Table of volume per atom and formation energy for crystals of space group C2/m

This table covers 12 crystals of space group C2/m. Their volume per atom and formation energy were obtained from calculations with PBE+D3(BJ) in Quantum ESPRESSO 7.5. Unlike the other columns, the mean atomic mass derives from the formula rather than from the calculations.

```json
[
  {"crystal": "CdTe3N", "volume per atom (Å³)": 24.5, "formation energy (eV/atom)": 0.399, "mean atomic mass (u)": 102},
  {"crystal": "ZnS3N", "volume per atom (Å³)": 16.7, "formation energy (eV/atom)": 0.071, "mean atomic mass (u)": 35},
  {"crystal": "SnSeS", "volume per atom (Å³)": 24.1, "formation energy (eV/atom)": -0.450, "mean atomic mass (u)": 77},
  {"crystal": "LaCI", "volume per atom (Å³)": 27.8, "formation energy (eV/atom)": -1.097, "mean atomic mass (u)": 93},
  {"crystal": "InSe", "volume per atom (Å³)": 25.8, "formation energy (eV/atom)": -0.481, "mean atomic mass (u)": 97},
  {"crystal": "BiSbTe2Se", "volume per atom (Å³)": 30.6, "formation energy (eV/atom)": -0.244, "mean atomic mass (u)": 133},
  {"crystal": "Bi2Sb2Te5S", "volume per atom (Å³)": 31.1, "formation energy (eV/atom)": -0.201, "mean atomic mass (u)": 133},
  {"crystal": "Li2C3", "volume per atom (Å³)": 9.1, "formation energy (eV/atom)": 0.231, "mean atomic mass (u)": 10},
  {"crystal": "Mg2ZnCl6", "volume per atom (Å³)": 21.8, "formation energy (eV/atom)": -1.754, "mean atomic mass (u)": 36},
  {"crystal": "CdAsTe3", "volume per atom (Å³)": 30.8, "formation energy (eV/atom)": 0.027, "mean atomic mass (u)": 114},
  {"crystal": "AlAgCl4", "volume per atom (Å³)": 22.5, "formation energy (eV/atom)": -1.213, "mean atomic mass (u)": 46},
  {"crystal": "ZnSe3N", "volume per atom (Å³)": 19.4, "formation energy (eV/atom)": 0.263, "mean atomic mass (u)": 63}
]
```

- On the whole, the mean atomic mass increases with the volume per atom, though the trend admits exceptions.
- One departure from the trend concerns LaCI and CdTe3N. The volume per atom is 27.8 Å³ for LaCI and 24.5 Å³ for CdTe3N, while the mean atomic mass is 93 u and 102 u respectively, so the mean atomic mass of LaCI is lower.
- The mean volume per atom is 29.2 Å³ for the 4 crystals that contain tellurium and 20.9 Å³ for all other crystals in the table.
- Among the crystals listed, Bi2Sb2Te5S has the largest volume per atom, at 31.1 Å³, and Li2C3 the smallest volume per atom, at 9.1 Å³.